**Crystals that contain yttrium: formation energy, elastic constant C13 and elastic constant C44**

The table lists the formation energy, elastic constant C13 and elastic constant C44 of 12 crystals that contain yttrium, calculated with SevenNet-0 in SevenNet. Not all of these crystals need be makeable, and calculations of this kind cannot tell. Some exist only on paper.

```
crystal,formation energy (eV/atom),C13 (GPa),C44 (GPa)
NaYBi (I4/mmm),-0.49,15.88,3.71
YAlO3 (R3m),-3.23,140.44,103.89
LaY4P5 (R-3m),-1.62,61.86,53.01
LuYO2F2 (R3m),-3.89,94.43,75.56
YTlAgAuO4 (P-6m2),-1.39,75.50,6.92
YSc4N5 (R-3m),-1.88,119.35,100.69
YHF2 (P4/mmm),-2.79,22.61,11.68
Y3AlIn2N6 (P3m1),-0.90,91.47,34.80
YTaSi2O8 (I-4),-2.92,121.48,63.69
CaYSbS (P4/mmm),-1.51,21.30,18.18
Y2GaInO6 (P-6m2),-2.66,118.77,72.89
YGaPb (P-62m),-0.46,48.52,6.97
```

Elastic constant C44 and formation energy tend to move in opposite directions, a higher elastic constant C44 mostly paired with a lower formation energy. LaY4P5 and YHF2 run against this: LaY4P5 has the higher elastic constant C44 (53.01 GPa against 11.68 GPa), yet its formation energy is higher (-1.62 eV/atom against -2.79 eV/atom).

The highest formation energy in the table belongs to YGaPb, -0.46 eV/atom, the lowest to LuYO2F2, -3.89 eV/atom. Averaged over the 5 crystals that contain oxygen, the formation energy is -2.82 eV/atom, against -1.38 eV/atom for the others.